Computed substitution energy and density of states near the Fermi level, point defects in crystals that contain strontium

This table holds substitution energy and density of states near the Fermi level of 14 point defects in crystals that contain strontium, each computed with PBEsol using GPAW.

```
crystal    crystal structure                                                               defect  substitution energy (eV)  DOS within 0.4 eV of the Fermi level (states/eV per atom)
SrScB4C4                P4/m                                           Nb-doped, cell of 40 atoms                      2.07                                                        0.1
SrAg4BiSb                R3m                                           Mg-doped, cell of 28 atoms                     −0.62                                                        0.2
SrAl2Si2               P-3m1                                           Ga-doped, cell of 30 atoms                      0.54                                                        0.2
SrSi2              CdI2 type                                           As-doped, cell of 27 atoms                      0.01                                                        0.3
SrAuSi3                 I4mm                                           Ag-doped, cell of 25 atoms                      0.87                                                        0.3
SrAl4                 I4/mmm                                           Cs-doped, cell of 25 atoms                      1.84                                                        0.3
BaSrSi4                 P2/m                                           Al-doped, cell of 24 atoms                      0.14                                                        0.3
SrNiCuAs2              I-4m2                                           Ge-doped, cell of 25 atoms                      0.21                                                        0.4
SrGa2                 P6/mmm                                           Ca-doped, cell of 24 atoms                      0.11                                                        0.5
SrMgCuSb2               P3m1                                           Ge-doped, cell of 30 atoms                      1.03                                                        0.5
SrGa2CdPd               Cmme                                           Au-doped, cell of 30 atoms                     −0.49                                                        0.5
SrAg2                   Imma                                           Hf-doped, cell of 24 atoms                      2.26                                                        0.5
SrTl                  P4/mmm  Ba-doped, +2.4% biaxial strain in the (001) plane, cell of 32 atoms                      0.07                                                        0.6
SrIr2            cubic Laves                                           Ag-doped, cell of 24 atoms                     −0.11                                                        0.8
```

Of all entries, Hf-doped SrAg2 has the highest substitution energy at 2.26 eV, while Mg-doped SrAg4BiSb has the lowest at −0.62 eV. The density of states near the Fermi level and the substitution energy show no clear relation in this table.